**Crystals of three elements: mean nearest-neighbour distance and formation energy**

This table contains 7 crystals of three elements together with their mean nearest-neighbour distance and formation energy, each calculated with PET-OMat-S as implemented in UPET.

```
crystal       structure  mean nearest-neighbour distance (Å)  formation energy (eV/atom)
Si3Ge5Pb2            C2                                2.497                        0.16
ZnGa2S4            Cccm                                2.374                       -0.43
Rb2WBr6           Fm-3m                                2.838                       -1.21
Ti2MoSi6           C222                                2.544                       -0.53
CoNiSi4          P4/mmm                                2.319                       -0.43
InAgSi             I4mm                                2.878                        0.29
MgAuSn     half-Heusler                                2.823                       -0.44
```

The formation energy ranges from -1.21 eV/atom for Rb2WBr6 to 0.29 eV/atom for InAgSi. In this set of crystals, the mean nearest-neighbour distance does not follow the formation energy in any clear way. The mean formation energy is -0.13 eV/atom over the 4 entries that contain silicon and -0.69 eV/atom over all other entries.